## Maximum shift of a host atom, maximum atomic spin moment and defect formation energy for point defects in crystals that contain oxygen

Given below: maximum shift of a host atom, maximum atomic spin moment and defect formation energy of 10 point defects in crystals that contain oxygen. All values were calculated with PBE, using Quantum ESPRESSO.

| crystal | crystal structure | defect | max. shift of a host atom (Å) | max. spin moment of an atom (μB) | defect formation energy (eV) |
|---|---|---|---|---|---|
| HfSiGe2O8 | P2 | Ge vacancy (site 2 of 2), cell of 23 atoms | 0.26 | 0.5 | 9.8 |
| Li16Nb2N8O | R-3 | Li vacancy (next to 6 Li and 4 N), cell of 26 atoms | 0.22 | 0.2 | 2.7 |
| LiFePHO5 | P-1 | O vacancy (site 1 of 5), cell of 35 atoms | 1.23 | 3.8 | 3.9 |
| Ni3SO6 | R3 | Ni vacancy (site 2 of 3), cell of 39 atoms | 0.18 | 1.4 | 0.4 |
| LiNbO3 | R3c | Li vacancy, cell of 39 atoms | 0.15 | 0.1 | 5.0 |
| MgZnO2 | R-3m | Zn vacancy, cell of 27 atoms | 0.14 | 0.2 | 4.7 |
| V2Mn2O7 | C2/m | O vacancy (4-fold site), cell of 32 atoms | 0.57 | 3.8 | 4.2 |
| NaLiO | P6_3/mmc | Na vacancy, cell of 23 atoms | 0.26 | 0.2 | 2.2 |
| Li5VP2O9 | I4/mcm | Li-on-P antisite, cell of 34 atoms | 0.63 | 0.7 | 4.8 |
| BaTiO3 | R3m | Ba vacancy, cell of 34 atoms | 0.10 | 0.1 | 8.6 |

Crystals with a larger maximum shift of a host atom mostly have a larger maximum atomic spin moment as well. An exception: the maximum shift of a host atom of the Na vacancy in NaLiO is larger than that of the Ni vacancy in Ni3SO6 (0.26 Å against 0.18 Å), but its maximum atomic spin moment is smaller (0.2 μB against 1.4 μB).